For 12 crystals of three elements, the elastic constant C44 and volume per atom given below were calculated with SevenNet-0 using SevenNet 0.13.0.

```
crystal   structure  C44 (GPa)  volume per atom (Å³)
Ba3SiS        Pm-3m       7.00                 40.70
TiSn3Te8       R-3m       2.34                 33.57
AlInTe3    P6_3/mmc       8.61                 32.42
LiMn2Te4     spinel       0.94                 27.59
In7Au4Sb        R3m       5.08                 25.24
TiMoSi        P-62m      58.09                 15.16
TaNbV4        F-43m      50.34                 15.14
Zr4C3O         R-3m     101.02                 12.93
AlGa2N3        P3m1      78.79                 11.36
Fe2CoNi        R-3m      37.94                 11.29
ZrMoN2       P4/nmm      12.40                 11.19
Sc2BN3        P-3m1     115.92                  8.87
```

The highest elastic constant C44 belongs to Sc2BN3, at 115.92 GPa. The lowest belongs to LiMn2Te4, at 0.94 GPa. The elastic constant C44 and the volume per atom tend to move in opposite directions: a higher elastic constant C44 usually means a smaller volume per atom. The tendency does not hold for Ba3SiS and LiMn2Te4. Although Ba3SiS has the higher elastic constant C44, 7.00 GPa compared with 0.94 GPa, its volume per atom of 40.70 Å³ is larger than the 27.59 Å³ of LiMn2Te4. Of the crystals listed, 3 contain tellurium. Their mean elastic constant C44 is 3.96 GPa, compared with 51.84 GPa for the others.